Here we compare 8 crystals that contain carbon in terms of their minimum direct gaps. The values were computed with G0W0@PBE, using VASP 6.6.1. All structures were first relaxed with rev-vdW-DF2 and then used as they were. It should be kept in mind that the mean atomic mass follows from the formula alone and is not a computed result.

| crystal | minimum direct gap (eV) | mean atomic mass (u) |
|---|---|---|
| B2CS (P3m1) | 4.8 | 16.4 |
| SnC (P-6m2) | 1.5 | 65.4 |
| GeSnC2 (P-6m2) | 1.8 | 53.8 |
| SiSnC2 (P-6m2) | 1.0 | 42.7 |
| GeSiC2 (P-6m2) | 2.1 | 31.2 |
| SiC (wurtzite) | 5.0 | 20.0 |
| SiC (zinc blende) | 5.6 | 20.0 |
| B2SeC (P3m1) | 4.2 | 28.2 |

- The mean atomic mass and the minimum direct gap broadly run against each other: where the mean atomic mass is higher, the minimum direct gap is usually smaller.
- One exception is SiC (zinc blende): its mean atomic mass of 20.0 u is higher than that of B2CS (16.4 u), but its minimum direct gap, 5.6 eV, is larger than the 4.8 eV of B2CS.
- A useful split is between the 3 crystals that contain tin and the others. The mean minimum direct gap is 1.4 eV for the former and 4.3 eV for the latter.